# Calculated density and mean nearest-neighbour distance for crystals that contain phosphorus

Below you'll find 14 crystals that contain phosphorus with their density and mean nearest-neighbour distance. These are calculated values. The method was MACE-MPA-0, run in MACE. The mean atomic mass is simply taken from the composition.

| crystal | density (g/cm³) | mean atomic mass (u) | mean nearest-neighbour distance (Å) |
|---|---|---|---|
| Bi4P (I4/mmm) | 10.053 | 173.38 | 3.1985 |
| SnPbBiP (R3m) | 6.844 | 141.47 | 2.8434 |
| In5P3N2 (Imm2) | 5.308 | 69.50 | 2.3345 |
| Zr2CoP (P2_1/m) | 6.827 | 68.09 | 2.5008 |
| Mn3Co3SbAsP (P-6) | 7.898 | 63.25 | 2.3433 |
| Al3GaInAs3P2 (Cm) | 3.920 | 55.22 | 2.4228 |
| Ni3P (I-4) | 7.834 | 51.76 | 2.2372 |
| Al4SbAsP2 (P-42m) | 3.274 | 45.82 | 2.4408 |
| InPS4 (I-4) | 2.976 | 45.67 | 2.1338 |
| Al2In2PN3 (Pm) | 4.902 | 44.57 | 2.0727 |
| Al2GaBP4 (Pm) | 2.904 | 32.30 | 2.2084 |
| Cu2P2O7 (C2/m) | 3.836 | 27.37 | 1.6112 |
| Na3P (ReO3 type) | 1.012 | 24.99 | 2.7367 |
| AlB2PN2 (I-4m2) | 3.200 | 17.93 | 1.7523 |

The highest density belongs to Bi4P, with 10.053 g/cm³. The lowest belongs to Na3P, with 1.012 g/cm³. Crystals with a higher mean atomic mass mostly have a higher density as well. It is a tendency, not a strict rule. Against this, In5P3N2 has a higher mean atomic mass than Ni3P (69.50 u against 51.76 u). Its density, 5.308 g/cm³, is lower than that of Ni3P, 7.834 g/cm³. In5P3N2 has the heavier atoms, yet it is the less dense of the two. Its atoms take up more room. The volume per atom is 21.7 Å³ for In5P3N2 and 11.0 Å³ for Ni3P. Density is mean atomic mass over volume per atom, so the larger volume decides it. For the 5 crystals that contain aluminium, I get a mean density of 3.640 g/cm³. The remaining ones give 5.843 g/cm³.